For 8 crystals of space group P4/nmm, the volume per atom, shear modulus and longitudinal speed of sound were calculated with PBE using VASP, and the results are given in the table.

| crystal | volume per atom (Å³) | shear modulus (GPa) | longitudinal speed of sound (km/s) |
|---|---|---|---|
| NaLiTe | 25.3 | 14.31 | 3.52 |
| KMgSb | 32.6 | 14.46 | 3.65 |
| MgAgSb | 22.8 | 14.95 | 3.37 |
| ZrSiTe | 23.1 | 34.16 | 3.74 |
| CoAg | 14.5 | 43.63 | 4.30 |
| AgIr | 16.1 | 73.18 | 4.12 |
| CuIr | 13.4 | 102.11 | 4.68 |
| ZrSiO | 13.4 | 111.50 | 7.58 |

Across the table, a larger volume per atom mostly coincides with a lower shear modulus. The tendency does not hold for KMgSb and NaLiTe. With a volume per atom of 32.6 Å³, KMgSb exceeds NaLiTe (25.3 Å³), but its shear modulus, 14.46 GPa, is higher than that of NaLiTe, 14.31 GPa. The highest shear modulus in the table is found for ZrSiO (111.50 GPa), and the lowest shear modulus for NaLiTe (14.31 GPa).